Bismuth-doped crystals that contain selenium: substitution energy and distance to the site's neighbours

The table below lists the substitution energy and distance to the site's neighbours of 8 bismuth-doped crystals that contain selenium, all calculated with PET-OMat-S in UPET.

```
crystal,crystal structure,defect,substitution energy (eV),mean distance to neighbours (Å)
Cd2TeSe,P3m1,"Bi-doped, cell of 36 atoms",1.80,2.83
MgSe,rock salt,"Bi-doped, cell of 54 atoms",3.66,2.85
Al2CdSe4,I-4,"Bi-doped, cell of 35 atoms",1.79,2.87
Sn3Se5S,–,"Bi-doped, sheet, cell of 27 atoms",1.58,3.01
PbSe,rock salt,"Bi-doped, cell of 32 atoms",0.71,3.03
TiSeS,–,"Bi-doped, sheet, cell of 36 atoms",1.51,3.09
HfTeSe,–,"Bi-doped, sheet, cell of 36 atoms",1.67,3.10
Pb6Te5Se,P-3m1,"Bi-doped, cell of 36 atoms",0.70,3.12
```

There is a general tendency in the table for a larger distance to the site's neighbours to go along with a lower substitution energy. The tendency does not hold everywhere. Compared with Bi-doped PbSe, Bi-doped HfTeSe has a larger distance to the site's neighbours (3.10 Å against 3.03 Å) but a higher substitution energy (1.67 eV against 0.71 eV). The distance to the site's neighbours ranges from 2.83 Å for Bi-doped Cd2TeSe up to 3.12 Å for Bi-doped Pb6Te5Se. The defects considered here are neutral, and their energies refer to atoms exchanged with the pure elements.